The table below holds the lattice parameter b, lattice parameter a and density of 7 crystals of space group Pnma that contain ruthenium. All values were calculated with PET-OMAD-S in UPET 0.3.1.

```
crystal	b (Å)	a (Å)	density (g/cm³)
RuSi	2.9449	5.683	8.1
Ru2Si	3.9945	5.230	9.9
HfRuSi	4.0078	6.331	11.0
RuGe	3.0423	5.902	10.0
TiRuSi	3.9233	6.066	6.9
Ru2P	3.8445	5.802	10.0
GaRu	2.9269	6.122	9.8
```

The lattice parameter a of HfRuSi, 6.331 Å, is the largest in the table, and that of Ru2Si, 5.230 Å, is the smallest. The values of density and lattice parameter a in the table appear unrelated.